For 12 crystals that contain lanthanum, the volume per atom, band gap, density and formation energy were calculated with r2SCAN+rVV10, using the unnamed plane-wave code, and are given below.

```
crystal	structure	volume per atom (Å³)	band gap (eV)	density (g/cm³)	formation energy (eV/atom)
La2TiPbO6	R-3	14.74	2.270	7.08	-3.093
La2O3	R-3c	17.39	4.135	6.22	-3.677
LaGa2BiO6	I-42m	11.53	2.902	8.40	-2.352
NaSr2LaTi4O12	P-42m	11.65	2.295	5.13	-3.452
LaNiC2	Amm2	13.78	0.000	6.68	-0.395
LaYNi2C4	Pmm2	12.94	0.000	6.31	-0.425
Ba2LaTaO6	R-3	16.03	4.204	7.15	-3.437
La2AlFeO6	Fm-3m	11.35	1.447	6.68	-3.224
LaVSe4	P-6m2	26.07	0.000	5.37	-0.953
LaScTa2S8	Cm	23.61	0.765	4.70	-1.526
LaI	NiAs type	32.79	0.000	6.73	-1.501
LaGaBi2O6	R3	14.58	2.906	8.23	-2.039
```

Where the band gap was larger, the formation energy was usually lower. The tendency did not hold for LaGaBi2O6 and La2AlFeO6. LaGaBi2O6 had a band gap of 2.906 eV and a formation energy of -2.039 eV/atom, while La2AlFeO6 had 1.447 eV and -3.224 eV/atom, so the larger band gap came with the higher formation energy. The formation energy ranged from -3.677 eV/atom for La2O3 to -0.395 eV/atom for LaNiC2. The 7 crystals that contain oxygen had a mean formation energy of -3.039 eV/atom, the others one of -0.960 eV/atom.